We calculated the band gap and formation energy of 13 crystals of space group C2 with PBEsol, using VASP 6.6.1, and collect the results here. Note that the mean atomic mass comes from the formula alone, not from the calculations. Not every crystal here is known to be makeable. Calculations like these cannot show that, and some of the crystals exist only on paper.

| crystal | band gap (eV) | formation energy (eV/atom) | mean atomic mass (u) |
|---|---|---|---|
| Li4YVO6 | 1.879 | -2.5253 | 22 |
| K4TiCO6 | 3.705 | -2.0359 | 26 |
| Ti3GeO8 | 3.509 | -2.7070 | 29 |
| Na4TiSnO6 | 2.996 | -2.1308 | 30 |
| V2MnCoO7 | 0.000 | -1.9412 | 30 |
| KNa2Ti2AgO6 | 1.847 | -2.2245 | 32 |
| Al6Sb2AsP3 | 0.876 | -0.3453 | 48 |
| Ge3Sn3N8 | 0.564 | 0.0413 | 49 |
| Al8Cu3Ir | 0.000 | -0.3058 | 50 |
| ZrNiSi2Ge2 | 0.000 | -0.1853 | 59 |
| AlGa3In2As6 | 0.251 | -0.2774 | 76 |
| Mg2Ge2Sb3As | 0.316 | -0.0749 | 79 |
| CuPt | 0.000 | -0.0976 | 129 |

In general, crystals with a higher mean atomic mass have a smaller band gap, although the relation is only approximate. Compare Ge3Sn3N8 and V2MnCoO7. The mean atomic mass is higher for Ge3Sn3N8 (49 u against 30 u), but the band gap of Ge3Sn3N8 is larger (0.564 eV against 0.000 eV), contrary to the trend.

Comparing Mg2Ge2Sb3As with Al8Cu3Ir gives a further exception. The mean atomic mass is higher for Mg2Ge2Sb3As (79 u against 50 u), but the band gap of Mg2Ge2Sb3As is larger (0.316 eV against 0.000 eV). Taking only the 4 crystals that contain titanium, the mean band gap is 3.014 eV. The remaining crystals average 0.432 eV.